Here are the maximum atomic spin moment and density of states near the Fermi level of 8 crystals that contain indium, as obtained from SCAN calculations with VASP. The crystal structures were relaxed with PBEsol beforehand, and these calculations use those geometries.

| crystal | max. spin moment of an atom (μB) | DOS within 0.2 eV of the Fermi level (states/eV per atom) |
|---|---|---|
| InCo4Bi (P-6m2) | 1.76 | 1.42 |
| InCoAgPd3 (P3m1) | 2.17 | 1.19 |
| Mn3In2Re3C2 (P-4m2) | 3.27 | 0.70 |
| InNi3Au3Sn (Pmm2) | 0.98 | 0.57 |
| InCo3Au3Sn (Pmm2) | 1.89 | 0.43 |
| In2CoCu (P-6m2) | 1.46 | 0.42 |
| InFeO3 (P6_3/mmc) | 4.07 | 0.22 |
| GaInCuO4 (R3m) | 0.71 | 0.08 |

The density of states near the Fermi level ranges from 0.08 states/eV per atom for GaInCuO4 up to 1.42 states/eV per atom for InCo4Bi. In this table the density of states near the Fermi level and the maximum atomic spin moment show no clear relation. Averaged over the 4 entries that contain cobalt, the density of states near the Fermi level is 0.86 states/eV per atom. The remaining crystals average 0.39 states/eV per atom.

The calculations do not settle whether each of these crystals can be made. Some are paper structures only.